**Crystals of space group F-43m: density of states near the Fermi level and Fermi velocity**

Below you will find 13 crystals of space group F-43m, each with its density of states near the Fermi level and Fermi velocity as calculated in CP2K with PBE.

| crystal | DOS within 0.2 eV of the Fermi level (states/eV per atom) | mean Fermi velocity (×10⁵ m/s) |
|---|---|---|
| GaNiCuAg | 0.442 | 7.745 |
| Mg2CuGe | 0.447 | 9.068 |
| Mg2AuGe | 0.510 | 8.118 |
| InAuPdSb | 0.812 | 4.953 |
| TiCu2Ag | 0.854 | 3.101 |
| LuAlNiRe | 0.827 | 3.914 |
| GaNiCuAu | 0.461 | 7.573 |
| ZrHfAlPt | 1.598 | 2.351 |
| Li2GaPd | 0.371 | 8.455 |
| NiCuAgSn | 0.422 | 7.920 |
| TiCoNiMo | 1.318 | 1.961 |
| Mg2AgGe | 0.483 | 8.441 |
| TaNiWMo | 1.126 | 2.800 |

The density of states near the Fermi level is highest for ZrHfAlPt (1.598 states/eV per atom) and lowest for Li2GaPd (0.371 states/eV per atom). The Fermi velocity and the density of states near the Fermi level mostly move in opposite directions here, with a higher Fermi velocity usually meaning a lower density of states near the Fermi level. Compare Mg2AgGe with GaNiCuAg: the Fermi velocity is 8.441 ×10⁵ m/s for Mg2AgGe and 7.745 ×10⁵ m/s for GaNiCuAg, so Mg2AgGe has the higher Fermi velocity. Even so, its density of states near the Fermi level of 0.483 states/eV per atom is higher than the 0.442 states/eV per atom of GaNiCuAg. Look at Mg2CuGe 0.447 states/eV per atom, Mg2AgGe 0.483 states/eV per atom, Mg2AuGe 0.510 states/eV per atom, where just one element goes down the periodic table within its group. The density of states near the Fermi level increases throughout.